For 12 point defects in crystals that contain oxygen I ran PBEsol calculations in Quantum ESPRESSO 7.5 to get the change in volume per atom and distance to the site's neighbours. The values are in the table.

| crystal | crystal structure | defect | change in volume (%) | mean distance to neighbours (Å) |
|---|---|---|---|---|
| SrCrO4 | P2_1/c | Y-doped, cell of 24 atoms | -4.1 | 2.478 |
| Ag2O | Pn-3m | N-doped, cell of 24 atoms | -1.0 | 1.981 |
| Sr2TiRuO6 | P4/mmm | N-doped, cell of 40 atoms | 0.1 | 1.785 |
| SrTiO3 | cubic perovskite | 25% La | 0.4 | 2.722 |
| NaScO2 | R-3m | 25% Hf, +4.5% biaxial strain in the (0001) plane | 0.8 | 2.146 |
| LiTaO3 | R3c | Mg-doped, cell of 40 atoms | 1.2 | 2.118 |
| IrRuO4 | Cmmm | Sb-doped, cell of 24 atoms | 1.9 | 2.012 |
| KLaTa2O6 | Fm-3m | 8.33% F | 1.9 | 2.135 |
| NaO | P-62m | F-doped, cell of 36 atoms | 2.0 | 2.219 |
| ZrTiO4 | I-4m2 | Bi-doped, −1% biaxial strain in the (001) plane, cell of 30 atoms | 3.8 | 2.189 |
| GeO2 | rutile | 12.5% In | 5.1 | 2.077 |
| RuO2 | P4_2/mnm | Br-doped, cell of 24 atoms | 5.5 | 2.290 |

The change in volume per atom runs from -4.1 % for Y-doped SrCrO4 up to 5.5 % for Br-doped RuO2. Sorting by the change in volume per atom does not bring the distance to the site's neighbours into any recognisable order. The 3 crystals that contain strontium have a mean change in volume per atom of -1.2 %, the others one of 2.4 %.